# Calculated maximum atomic spin moment and maximum gap near the Fermi level for point defects in crystals that contain hafnium

Below are the calculated maximum atomic spin moment and maximum gap near the Fermi level of 13 point defects in crystals that contain hafnium. The calculations used PBE as implemented in SIESTA 5.4.2. Structural relaxation was carried out in advance with PBEsol, and the values were calculated for those structures.

```
crystal	crystal structure	defect	max. spin moment of an atom (μB)	max. gap near the Fermi level (eV)
HfSe2	–	Se vacancy, sheet, cell of 35 atoms	0.00	0.943
HfNF	half-Heusler	Y-doped, cell of 48 atoms	0.10	3.804
ZrHfGe2O8	I-4	Al-doped, cell of 24 atoms	0.12	3.957
SrHfC3N6	R3	Sc-doped, cell of 44 atoms	0.24	3.134
Zr2HfGeO8	Pm	Sc-doped, cell of 24 atoms	0.28	3.981
CaHfO2F2	R3m	Ca vacancy, cell of 23 atoms	0.39	4.463
HfSn3O8	C2/m	Sn vacancy (site 1 of 2), cell of 35 atoms	0.48	1.933
Hf3N4	I-43d	Hf vacancy, cell of 27 atoms	0.50	1.644
Hf2SiSnO8	Imm2	Hf vacancy (site 1 of 2), cell of 23 atoms	0.57	1.494
Hf2SiGeO8	I-4m2	Ta-doped, cell of 48 atoms	0.58	3.989
ZrHf3O8	Pmm2	Hf vacancy (site 1 of 2), cell of 23 atoms	0.63	3.678
HfO2	P2_1/c	Hf vacancy, cell of 23 atoms	0.75	3.701
Ba2ZrHfO6	P4/mmm	8.33% N	0.77	2.216
```

The maximum atomic spin moment ranges from 0.00 μB for the Se vacancy in HfSe2 to 0.77 μB for Ba2ZrHfO6 with 8.33% N. Knowing the maximum gap near the Fermi level of a crystal in this set says little about its maximum atomic spin moment. Although the maximum gap near the Fermi level of Al-doped ZrHfGe2O8 (3.957 eV) is close to that of Ta-doped Hf2SiGeO8 (3.989 eV), the two differ noticeably in maximum atomic spin moment, with 0.12 μB against 0.58 μB. Among the 9 crystals that contain oxygen, the maximum atomic spin moment averages 0.51 μB. For the remaining crystals, the average is 0.21 μB.